A table of band gaps for crystals that contain selenium

For 13 crystals that contain selenium, the band gaps were calculated with PBE+D3. The calculations were done in GPAW 26.7.0. The table shows the results. The crystal structures had been relaxed with r2SCAN+D3(BJ) before these calculations. The mean atomic mass depends only on the chemical formula. It is therefore not a calculated property. We should note a known trend. PBE+D3 usually gives band gaps that are smaller than measured.

| crystal | mean atomic mass (u) | band gap (eV) |
|---|---|---|
| BiSe (P-3m1) | 143.98 | 0.00 |
| BiSbTe2Se (P2_1/m) | 132.98 | 0.20 |
| In8Te3Se3S2 (Pm) | 100.15 | 0.32 |
| In6Te2Se3S (Cm) | 101.09 | 0.46 |
| GaIn3Se3S (Pm) | 85.39 | 0.56 |
| Ga4TeSe3 (Cm) | 80.43 | 0.73 |
| Ga7InSe8 (P3m1) | 77.17 | 0.82 |
| Ga6Te2Se3S (Cm) | 78.54 | 0.83 |
| GaInSeS (R3m) | 73.89 | 0.88 |
| Al8Te3Se3S2 (Pm) | 56.23 | 0.96 |
| Al6Te2Se3S (Cm) | 57.17 | 1.19 |
| As2Se3 (P2_1/c) | 77.35 | 1.28 |
| Ga2SeS (P6_3mc) | 62.62 | 1.30 |

When the mean atomic mass is higher, the band gap is usually smaller. Comparing As2Se3 and GaInSeS shows an exception. The mean atomic mass is higher for As2Se3 (77.35 u) than for GaInSeS (73.89 u). The band gap, however, is larger for As2Se3 (1.28 eV) than for GaInSeS (0.88 eV). The series Al6Te2Se3S 1.19 eV, Ga6Te2Se3S 0.83 eV, In6Te2Se3S 0.46 eV follows one group of the periodic table downward. The band gap becomes smaller at every step.